We calculated the band gap, mean nearest-neighbour distance and density of 14 crystals that contain selenium. The method was r2SCAN+D3(BJ). The calculations ran in VASP.

```
crystal       structure  band gap (eV)  mean nearest-neighbour distance (Å)  density (g/cm³)
MgSe           wurtzite          3.437                                 2.56              3.3
GeSeS                Pc          1.860                                 2.27              3.9
AlPSe4             I222          1.611                                 2.25              3.7
Zr3Se2S4            P-1          0.940                                 2.59              4.3
Ga2InTeSe2           Cm          0.891                                 2.53              5.3
CdSe             P3_221          0.891                                 2.63              6.5
Bi2Se2S            R-3m          0.607                                 2.87              7.2
MoSeS              P3m1          0.486                                 2.45              6.0
BiSbTe2Se            Pm          0.389                                 2.92              6.9
InSbTe2Se           R3m          0.363                                 2.92              6.3
In2Se3             R-3m          0.282                                 2.70              6.1
Nb2Mo2Te3Se5         Pm          0.000                                 2.61              6.9
Sb4TeSe           P-3m1          0.000                                 2.92              6.5
W2Mo2Te5Se3          Pm          0.000                                 2.65              8.3
```

- Crystals with a higher density mostly have a smaller band gap.
- An exception is Bi2Se2S. Its density of 7.2 g/cm³ is higher than the 6.1 g/cm³ of In2Se3. Its band gap of 0.607 eV is larger than the 0.282 eV of In2Se3.
- The mean density is 7.1 g/cm³ for the 3 crystals that contain molybdenum. It is 5.5 g/cm³ for the others.